Computed formation energy and band gap, crystals that contain selenium

This table gives calculated formation energy and band gap of 9 crystals that contain selenium. The calculations were done with HSE06 in VASP. The mean atomic masses were not computed but derived from the formulas.

| crystal | mean atomic mass (u) | formation energy (eV/atom) | band gap (eV) |
|---|---|---|---|
| Y2Cu2SeSO2 (Imma) | 56 | −2.215 | 2.539 |
| Mg2Zn3TeSe4 (R3m) | 69 | −0.972 | 1.531 |
| Zn3Be2Se4S (R3m) | 56 | −0.851 | 3.121 |
| Zn6SeS5 (P-62m) | 53 | −0.588 | 1.288 |
| Cu2ZnSnSe4 (I-4) | 78 | −0.533 | 0.901 |
| Pt2SeS (P4_2) | 125 | −0.514 | 1.087 |
| CdCu2SnSe2S2 (Amm2) | 73 | −0.509 | 0.989 |
| Cu2HgSiSe4 (I-42m) | 84 | −0.425 | 1.030 |
| In2CuSbSe2 (I-4m2) | 95 | −0.423 | 0.262 |

In2CuSbSe2 and Y2Cu2SeSO2 mark the two ends of the range in formation energy, with −0.423 eV/atom and −2.215 eV/atom. For most crystals, the larger the band gap, the lower the formation energy. Cu2HgSiSe4 and Cu2ZnSnSe4 go against this. Cu2HgSiSe4 has the larger band gap (1.030 eV against 0.901 eV), yet its formation energy, −0.425 eV/atom, is higher than that of Cu2ZnSnSe4, −0.533 eV/atom.